Comparing Fermi velocity and formation energy among crystals with the Heusler structure

Using VASP 6.6.1 with rSCAN, the Fermi velocity and formation energy were calculated for 12 crystals with the Heusler structure, and the results are gathered in the table. Unlike the other columns, the mean atomic mass comes from the formula alone rather than from the calculations.

| crystal | mean Fermi velocity (×10⁵ m/s) | formation energy (eV/atom) | mean atomic mass (u) |
|---|---|---|---|
| MnCo2Pb | 4.3 | 0.15 | 95.00 |
| CoNi2Sn | 1.9 | 0.04 | 73.76 |
| MnInCo2 | 2.9 | -0.01 | 71.91 |
| Ni2CuSn | 6.6 | -0.12 | 74.91 |
| MnCo2Sn | 5.2 | -0.18 | 72.88 |
| LiGaAg2 | 12.7 | -0.20 | 73.10 |
| MgScCu2 | 5.4 | -0.20 | 49.09 |
| LiInAg2 | 13.0 | -0.22 | 84.38 |
| MgScAg2 | 5.6 | -0.28 | 71.25 |
| MgScZn2 | 7.6 | -0.34 | 50.01 |
| Al2NiCu | 10.7 | -0.46 | 44.05 |
| LiAl2Pd | 11.2 | -0.66 | 41.83 |

The formation energy and the Fermi velocity tend to run counter to each other, with a higher formation energy generally accompanied by a lower Fermi velocity. LiGaAg2 does not fit this tendency: its formation energy is higher than that of MgScZn2 (-0.20 eV/atom against -0.34 eV/atom), yet its Fermi velocity is higher (12.7 ×10⁵ m/s against 7.6 ×10⁵ m/s). Taken as a group, the 3 crystals that contain lithium show a mean Fermi velocity of 12.3 ×10⁵ m/s. For the remaining crystals the mean is 5.6 ×10⁵ m/s.